### Calculated values of band gaps for crystals that contain sodium

We calculated the band gaps of 11 crystals that contain sodium with rVV10, using Quantum ESPRESSO 7.5, and collect the results in the table below. Structural relaxation had been carried out separately with PBEsol before the properties were computed. The mean atomic mass listed in the table is not a calculated quantity but follows directly from the chemical formula.

| crystal | structure | band gap (eV) | mean atomic mass (u) |
|---|---|---|---|
| Na3Bi | P6_3/mmc | 0.0 | 69.5 |
| Cs2NaLaCl6 | Fm-3m | 5.0 | 64.0 |
| Cs2NaInCl6 | Fm-3m | 3.1 | 61.6 |
| Cs2NaYCl6 | Fm-3m | 5.0 | 59.0 |
| Na2HgO2 | I4/mmm | 1.7 | 55.7 |
| Cs2NaAlCl6 | Fm-3m | 4.0 | 52.8 |
| Na6BiP | P-6m2 | 0.0 | 47.2 |
| Na2LiCuSe2 | P-6m2 | 0.2 | 45.7 |
| NaSbO3 | R-3 | 2.7 | 38.5 |
| NaScO2 | I4_1/amd | 3.5 | 25.0 |
| Na3P | P6_3/mmc | 0.5 | 25.0 |

For the 4 crystals that contain chlorine, we obtain a mean band gap of 4.3 eV, while the rest average 1.2 eV. The band gap and the mean atomic mass vary largely independently of one another in the present data.

These results do not indicate whether each crystal can be prepared, and some of the structures exist only on paper.